Here we have 11 crystals of space group Cmc2_1 that contain sulfur. For each one the table gives the lattice parameter b, density, lattice parameter c and volume per atom. These are calculated values, from Stillinger-Weber runs in LAMMPS.

\begin{tabular}{lrrrr}
\hline
crystal & b (Å) & density (g/cm³) & c (Å) & volume per atom (Å³) \\
\hline
Zn2CdS3 & 6.78 & 4.399 & 6.4317 & 21.351 \\
Zn3Se2S & 6.86 & 4.885 & 6.4517 & 21.877 \\
Zn2CdSeS2 & 6.90 & 4.761 & 6.5091 & 22.452 \\
Zn3TeS2 & 6.94 & 4.721 & 6.5373 & 22.739 \\
ZnCd2S3 & 6.96 & 4.640 & 6.5921 & 23.046 \\
Cd2HgS3 & 7.16 & 5.790 & 6.7462 & 24.933 \\
CdHg2S3 & 7.17 & 6.742 & 6.7551 & 25.031 \\
Cd3SeS2 & 7.24 & 5.162 & 6.8174 & 25.750 \\
CdHg2SeS2 & 7.26 & 7.000 & 6.8471 & 25.965 \\
CdHg2Se2S & 7.35 & 7.220 & 6.9104 & 26.970 \\
Cd3TeS2 & 7.41 & 5.309 & 6.9586 & 27.574 \\
\hline
\end{tabular}

Here the match is complete. The order by lattice parameter c and the order by lattice parameter b are the same, crystal for crystal. In this set, Cd3TeS2 has the largest lattice parameter b: 7.41 Å. Zn2CdS3 lies at the other end, with 6.78 Å.

These results say nothing about whether each crystal can be made. A few of them are known only on paper.